This table contains mean nearest-neighbour distance and density of 19 crystals that contain sulfur. The values come from LDA calculations run in the unnamed plane-wave code. Mean atomic mass is given for reference and is fixed by the formula of each crystal.

\begin{tabular}{lrrrr}
\hline
crystal & structure & mean atomic mass (u) & mean nearest-neighbour distance (Å) & density (g/cm³) \\
\hline
Pt2Se3S & P3m1 & 110 & 2.4651 & 9.837 \\
WSeS & P6\_3mc & 98 & 2.4297 & 8.937 \\
InBiSO2 & I4mm & 78 & 2.3556 & 8.082 \\
Sn2Pb2Se3S & I4/mmm & 115 & 2.9352 & 7.343 \\
Sn2Pb2SeS3 & Fmm2 & 103 & 2.8281 & 6.914 \\
ReMoS4 & P-6m2 & 68 & 2.3788 & 6.829 \\
PbSnS2 & Pmm2 & 98 & 2.8226 & 6.697 \\
CdNiS2 & Fd-3m & 59 & 2.4180 & 6.350 \\
MgCd2Hg2Te3S2 & Cm & 110 & 2.5959 & 6.341 \\
In16Se11S & Pm & 98 & 2.6801 & 6.276 \\
TaSnS4 & P2/m & 71 & 2.4636 & 5.756 \\
MnNiS2 & P4/mmm & 44 & 2.3497 & 5.642 \\
ZnS & rock salt & 49 & 2.4833 & 5.283 \\
Li4Fe4TeSe3S4 & P3m1 & 46 & 2.1916 & 4.449 \\
Ba4SeS7 & P1 & 71 & 2.4598 & 4.254 \\
ZrVS4 & P-6m2 & 45 & 2.4371 & 4.088 \\
TaVS5 & Pmm2 & 56 & 2.2166 & 4.086 \\
SrNbSbS6 & P312 & 55 & 2.4857 & 3.793 \\
CaSeS & Cc & 50 & 2.4765 & 3.760 \\
\hline
\end{tabular}

Where the density is higher, the mean atomic mass is usually higher too. InBiSO2 and MgCd2Hg2Te3S2 do not follow this tendency. InBiSO2 has the higher density (8.082 g/cm³ against 6.341 g/cm³), but its mean atomic mass is lower (78 u against 110 u). The lower density of MgCd2Hg2Te3S2 compared with InBiSO2 comes from the volume per atom alone. It is 28.7 Å³ in MgCd2Hg2Te3S2 and 15.9 Å³ in InBiSO2, which more than compensates for the heavier atoms of MgCd2Hg2Te3S2. The density of Sn2Pb2SeS3 (6.914 g/cm³) is close to that of ReMoS4 (6.829 g/cm³), while their mean atomic masses are 103 u and 68 u.

These calculations do not show whether all of these crystals can be made. Some of them exist only on paper.